Listed here are 8 crystals with the cubic perovskite structure with their lattice parameter a and band gap. I obtained every value from MS-B86bl calculations run in VASP.

<table>
<tr><th>crystal</th><th>a (Å)</th><th>band gap (eV)</th></tr>
<tr><td>KCdF3</td><td>4.490</td><td>3.5</td></tr>
<tr><td>BaNbO3</td><td>4.114</td><td>0.0</td></tr>
<tr><td>CsCdF3</td><td>4.584</td><td>3.6</td></tr>
<tr><td>RbCdF3</td><td>4.524</td><td>3.6</td></tr>
<tr><td>BaSnO3</td><td>4.166</td><td>0.9</td></tr>
<tr><td>NaCdF3</td><td>4.446</td><td>3.1</td></tr>
<tr><td>BaRuO3</td><td>4.038</td><td>0.0</td></tr>
<tr><td>BaPbO3</td><td>4.347</td><td>0.0</td></tr>
</table>

I see a general tendency for band gap and lattice parameter a to increase together. BaSnO3 goes against this. Its band gap is larger than that of BaPbO3 (0.9 eV against 0.0 eV), yet its lattice parameter a is smaller (4.166 Å against 4.347 Å).